The surface energy, electron affinity and minimum direct gap of 6 films that contain potassium are given in the table below. None of these values is measured: each was calculated with r2SCAN+D3(BJ)-ATM in the unnamed plane-wave code.

\begin{tabular}{lrrrrr}
\hline
crystal & crystal structure & film & surface energy (J/m²) & electron affinity (eV) & minimum direct gap (eV) \\
\hline
KCaCO3F(11-20) & P-6m2 & 5.2 Å & 0.60 & 1.251 & 4.71 \\
K2NaAlF6(110) & Fm-3m & 8.6 Å & 0.70 & 1.587 & 6.32 \\
KBrO3(11-20) & R3m & 17.8 Å & 0.27 & 2.352 & 4.31 \\
K2O(110) & antifluorite & 4.5 Å & 0.41 & 1.055 & 1.24 \\
KSrCO3F(11-20) & P-6m2 & 10.5 Å & 0.58 & 1.405 & 4.32 \\
KF(110) & rock salt & 3.8 Å & 0.49 & 0.493 & 5.63 \\
\hline
\end{tabular}

On the whole, crystals with a larger minimum direct gap also have a higher surface energy, although the pattern is not perfect. One exception concerns KBrO3(11-20) and K2O(110). The minimum direct gap is larger for KBrO3(11-20) (4.31 eV) than for K2O(110) (1.24 eV), while the surface energy of KBrO3(11-20), at 0.27 J/m², is lower than that of K2O(110), at 0.41 J/m². Looking at the surface energy, the two ends of the range are K2NaAlF6(110) at 0.70 J/m² and KBrO3(11-20) at 0.27 J/m².